# Transverse speed of sound and longitudinal speed of sound of crystals that contain silver: calculated values

For 11 crystals that contain silver, the transverse speed of sound and longitudinal speed of sound were calculated with UPET at the PET-OMat-S level. The results are given in the table.

```
crystal	structure	transverse speed of sound (km/s)	longitudinal speed of sound (km/s)
Al2Cu2Ag	R-3m	2.4	4.94
Al2CuAgTe4	I-4	1.9	3.71
NiAgAsCl	R3m	1.5	3.55
Ag2HgSnSe2S2	Amm2	1.6	3.34
ZrAg5	F-43m	2.1	3.99
Al3InAg4Te8	C2	1.7	3.39
CoCu2Ag	R-3m	2.2	4.54
Co3Ag	P-6m2	2.4	4.92
In3Cu2Ag2Sn	Pmm2	1.4	3.12
Cu2AgRh	P3m1	2.2	4.58
Al5Cu4Ag	C2/m	3.1	5.53
```

The extremes of the transverse speed of sound are given by Al5Cu4Ag with 3.1 km/s at the upper end and by In3Cu2Ag2Sn with 1.4 km/s at the lower end. A tendency is observed for the transverse speed of sound to be higher where the longitudinal speed of sound is higher. Not every pair fits. For NiAgAsCl the longitudinal speed of sound is 3.55 km/s and the transverse speed of sound is 1.5 km/s. For Ag2HgSnSe2S2 they are 3.34 km/s and 1.6 km/s. The transverse speed of sound of NiAgAsCl is lower, although its longitudinal speed of sound is higher.

Such calculations leave open whether all of these crystals can be produced, and some of them exist only on paper.